Calculated degree of spin polarisation near the Fermi level, maximum atomic spin moment and density of states near the Fermi level of crystals that contain silicon

The following table gives degree of spin polarisation near the Fermi level, maximum atomic spin moment and density of states near the Fermi level for 8 crystals that contain silicon. The values were obtained with LDA, as implemented in SIESTA. All calculations start from structures relaxed with PBEsol. The mean atomic mass is not a calculated result but follows directly from the formula.

```
crystal                mean atomic mass (u)  degree of spin polarisation (%)  max. spin moment of an atom (μB)  DOS within 0.2 eV of the Fermi level (states/eV per atom)
ZrMnSi2 (Pmn2_1)                       50.6                             46.3                               1.1                                                        0.5
HfMnSi2 (Pmn2_1)                       72.4                             47.9                               1.1                                                        0.4
VPtSi (half-Heusler)                   91.4                             91.4                               1.0                                                        0.8
V2MnSi (Heusler)                       46.2                             33.5                               0.6                                                        1.4
Zr2VRu3Si3 (Amm2)                      69.0                              4.4                               0.4                                                        0.7
HfCoSi (half-Heusler)                  88.5                             12.4                               0.3                                                        1.7
Co2Pd2SiGe (P-6m2)                     71.9                             16.2                               0.3                                                        0.7
Co2SiGe (P2_1/m)                       54.6                              5.0                               0.1                                                        0.7
```

Averaged over the 3 crystals that contain cobalt, the maximum atomic spin moment is 0.2 μB, compared with 0.8 μB for the rest. Crystals with a higher degree of spin polarisation near the Fermi level mostly have a larger maximum atomic spin moment as well. The tendency fails for VPtSi and ZrMnSi2. Although VPtSi has the higher degree of spin polarisation near the Fermi level, 91.4 % against 46.3 %, its maximum atomic spin moment of 1.0 μB is smaller than the 1.1 μB of ZrMnSi2.